For 6 crystals of space group P3m1, the phonon-limited electron mobility at 300 K, basal-plane phonon-limited hole mobility at 300 K and effective hole mass below were calculated with PBEsol using Quantum ESPRESSO. The mobility also draws on other calculations: HSE06 bands from VASP, and GGA electron–phonon couplings from Quantum ESPRESSO.

```
crystal	electron mobility at 300 K (cm²/(V s))	basal-plane phonon-limited hole mobility at 300 K (cm²/(V s))	hole mass (mₑ)
ScAlGaN3	220.70	34	0.682
AlB2PN2	161.41	123	0.372
SrGaGeH	219.22	429	0.192
YScAlN3	496.57	207	1.990
B3SbAs2	837.88	3680	0.238
ZnBeTeSe	792.79	278	0.322
```

Of these crystals, YScAlN3 has the largest effective hole mass, at 1.990 mₑ, and SrGaGeH the smallest effective hole mass, at 0.192 mₑ. Where the basal-plane phonon-limited hole mobility at 300 K is higher, the effective hole mass is mostly smaller. The tendency fails for YScAlN3 compared with ScAlGaN3: basal-plane phonon-limited hole mobility at 300 K 207 cm²/(V s) against 34 cm²/(V s), yet effective hole mass 1.990 mₑ against 0.682 mₑ, so its effective hole mass is larger despite its higher basal-plane phonon-limited hole mobility at 300 K. Mean effective hole mass: 1.015 mₑ for the 3 crystals that contain aluminium, 0.251 mₑ for the rest.